Crystals that contain titanium: formation energy, volume per atom and density

This table holds calculated formation energy, volume per atom and density for 6 crystals that contain titanium. The method was MS2, run in VASP 6.6.1. The mean atomic mass is not a calculated result. It follows directly from the formula.

```
crystal	structure	formation energy (eV/atom)	mean atomic mass (u)	volume per atom (Å³)	density (g/cm³)
TiSnPb2O6	Fm-3m	-2.031	68	12.7	8.83
TiIn	P4/mmm	-0.262	81	18.6	7.26
Ba2TiSnO6	Fm-3m	-2.909	54	13.4	6.66
ZrHfTi2O8	P422	-3.409	41	10.4	6.55
ZrTiN2	P4/mmm	-1.780	42	10.9	6.38
Ti2AlC	P6_3/mmc	-0.737	34	13.8	4.05
```

The formation energy ranges from -3.409 eV/atom for ZrHfTi2O8 to -0.262 eV/atom for TiIn. Here volume per atom and formation energy mostly rise together. A larger volume per atom usually comes with a higher formation energy. Ba2TiSnO6 is an exception. Its volume per atom is larger than that of ZrTiN2 (13.4 Å³ against 10.9 Å³). Yet its formation energy is lower: -2.909 eV/atom against -1.780 eV/atom. Split the table in two. The 3 crystals that contain oxygen have a mean formation energy of -2.783 eV/atom. The others have a mean of -0.926 eV/atom.